Results for crystals that contain iron: formation energy and bulk modulus

Listed below are 13 crystals that contain iron together with their formation energy and bulk modulus, as obtained from calculations with PET-OMat-S in UPET.

```json
[
  {"crystal": "NaFeP2S7", "structure": "C2", "formation energy (eV/atom)": -0.402, "bulk modulus (GPa)": 15.7},
  {"crystal": "Fe4Co3Ni", "structure": "P4/mmm", "formation energy (eV/atom)": -0.021, "bulk modulus (GPa)": 165.2},
  {"crystal": "Fe3Co2Ni", "structure": "P4/mmm", "formation energy (eV/atom)": -0.010, "bulk modulus (GPa)": 163.5},
  {"crystal": "Fe5Cu4Pt", "structure": "P4/mmm", "formation energy (eV/atom)": 0.091, "bulk modulus (GPa)": 159.3},
  {"crystal": "K3Fe2Cl7", "structure": "I4/mmm", "formation energy (eV/atom)": -1.477, "bulk modulus (GPa)": 21.8},
  {"crystal": "FePd6Sb", "structure": "P4/mmm", "formation energy (eV/atom)": -0.242, "bulk modulus (GPa)": 149.1},
  {"crystal": "Fe6Si3Ge2Sn", "structure": "P3m1", "formation energy (eV/atom)": -0.185, "bulk modulus (GPa)": 147.5},
  {"crystal": "VFeGe", "structure": "P-62m", "formation energy (eV/atom)": -0.225, "bulk modulus (GPa)": 157.5},
  {"crystal": "FeCoNi2Si8", "structure": "P4mm", "formation energy (eV/atom)": -0.379, "bulk modulus (GPa)": 144.6},
  {"crystal": "Mn2FeNi4Pt", "structure": "Pmm2", "formation energy (eV/atom)": -0.138, "bulk modulus (GPa)": 131.7},
  {"crystal": "AlFeCoNi", "structure": "P4mm", "formation energy (eV/atom)": -0.306, "bulk modulus (GPa)": 160.1},
  {"crystal": "FeCoNi5Pt", "structure": "Immm", "formation energy (eV/atom)": -0.056, "bulk modulus (GPa)": 195.6},
  {"crystal": "ZrHfFe4", "structure": "P-6m2", "formation energy (eV/atom)": -0.286, "bulk modulus (GPa)": 105.7}
]
```

The data suggest that formation energy and bulk modulus are linked, in the sense that a higher bulk modulus is mostly found together with a higher formation energy. Against this tendency, Mn2FeNi4Pt has a higher formation energy than AlFeCoNi (−0.138 eV/atom and −0.306 eV/atom) but a lower bulk modulus (131.7 GPa and 160.1 GPa).